**A table of crystals of space group P3m1 that contain copper with their Fermi velocity and lattice parameter a**

Below are 7 crystals of space group P3m1 that contain copper. Their Fermi velocity and lattice parameter a come from PBE+D3(BJ) calculations carried out in VASP.

| crystal | mean Fermi velocity (×10⁵ m/s) | a (Å) |
|---|---|---|
| InCu | 8.930 | 3.114 |
| ZnCuO2 | 2.081 | 3.209 |
| CuBiNF | 4.075 | 3.265 |
| CuHgO2 | 1.823 | 3.286 |
| Cu2PI | 4.506 | 3.758 |
| InCuSeS | 2.665 | 4.009 |
| CuBiSe2 | 4.007 | 4.079 |

The lattice parameter a ranges from 3.114 Å for InCu to 4.079 Å for CuBiSe2. Sorting the crystals by lattice parameter a gives no clear pattern in their Fermi velocity.